## Crystals of space group P3m1 that contain chlorine: formation energy and band gap

This table covers 9 crystals of space group P3m1 that contain chlorine. For each of them it gives the formation energy and band gap. The values come from PBE calculations run in VASP.

| crystal | formation energy (eV/atom) | band gap (eV) |
|---|---|---|
| Li2ClF | -2.3270 | 5.2 |
| Ag2BrCl | -0.4467 | 1.1 |
| Cu2BrCl | -0.3566 | 0.5 |
| CuAuCl2 | -0.1537 | 0.3 |
| Au2BrCl | 0.0802 | 0.1 |
| Cd4BiAsCl2 | -0.3108 | 0.0 |
| Cd2SbCl | -0.3382 | 0.0 |
| CoNiPCl | -0.1246 | 0.0 |
| Cu2AsCl | -0.1045 | 0.0 |

Au2BrCl has the highest formation energy of the table, 0.0802 eV/atom. Li2ClF has the lowest, -2.3270 eV/atom. Where the formation energy is higher, the band gap is mostly smaller. Au2BrCl does not fit this pattern when set beside Cd4BiAsCl2. Its formation energy is higher, 0.0802 eV/atom against -0.3108 eV/atom. Its band gap is larger, 0.1 eV against 0.0 eV. A further exception involves CuAuCl2 and Cd2SbCl. The formation energy is -0.1537 eV/atom for CuAuCl2 and -0.3382 eV/atom for Cd2SbCl. So CuAuCl2 has the higher formation energy. Its band gap of 0.3 eV is nevertheless larger than the 0.0 eV of Cd2SbCl. The series Cu2BrCl -0.3566 eV/atom, Ag2BrCl -0.4467 eV/atom, Au2BrCl 0.0802 eV/atom follows one group of the periodic table downward. The formation energy shows no steady trend along it. With PBE, calculated band gaps tend to fall short of measured ones.